Cadmium-doped crystals that contain copper: substitution energy, distance to the site's neighbours, density of states near the Fermi level and change in volume per atom

This screening covers 11 cadmium-doped crystals that contain copper. For each crystal, the substitution energy, distance to the site's neighbours, density of states near the Fermi level and change in volume per atom were computed at the PBEsol level using VASP.

| crystal | crystal structure | defect | substitution energy (eV) | mean distance to neighbours (Å) | DOS within 0.4 eV of the Fermi level (states/eV per atom) | change in volume (%) |
|---|---|---|---|---|---|---|
| Cu3AsS4 | P-43m | Cd-doped, cell of 32 atoms | -0.104 | 2.4977 | 0.362 | 3.1 |
| Al4CuPt | R-3m | Cd-doped, cell of 24 atoms | 1.206 | 2.6308 | 0.350 | 1.7 |
| Al7Cu | C2/m | Cd-doped, cell of 24 atoms | 0.649 | 2.8546 | 0.382 | 1.6 |
| YCu | CsCl type | Cd-doped, cell of 32 atoms | -0.052 | 3.0721 | 0.717 | 1.5 |
| Al2CuRu | P4/mmm | Cd-doped, cell of 32 atoms | 1.727 | 2.6519 | 0.389 | 1.5 |
| Al3Cu2 | I4/mmm | Cd-doped, cell of 25 atoms | 0.626 | 2.8275 | 0.337 | 1.5 |
| Al3Cu | P-3m1 | Cd-doped, cell of 36 atoms | 0.564 | 2.8243 | 0.330 | 1.1 |
| MgAl2Cu | Cmcm | Cd-doped, cell of 32 atoms | 0.431 | 2.8882 | 0.279 | 0.9 |
| La2CuAgSi2 | P-6m2 | Cd-doped, cell of 24 atoms | 0.183 | 2.5040 | 0.700 | 0.8 |
| MgCu2 | R-3m | Cd-doped, −1.5% biaxial strain in the (111) plane, cell of 24 atoms | 0.267 | 2.8976 | 0.371 | 0.1 |
| Cu2AgSn | P-6m2 | Cd-doped, cell of 32 atoms | 0.462 | 2.6851 | 0.386 | -0.1 |

Of all crystals listed, Cd-doped Al2CuRu has the highest substitution energy (1.727 eV). Cd-doped Cu3AsS4 has the lowest substitution energy (-0.104 eV). No clear trend links the substitution energy to the density of states near the Fermi level here. Of the crystals listed, 6 contain aluminium. These have a mean substitution energy of 0.867 eV, compared with 0.151 eV for the remainder. The defects considered here carry no charge. Atoms removed or added are exchanged with the pure elements.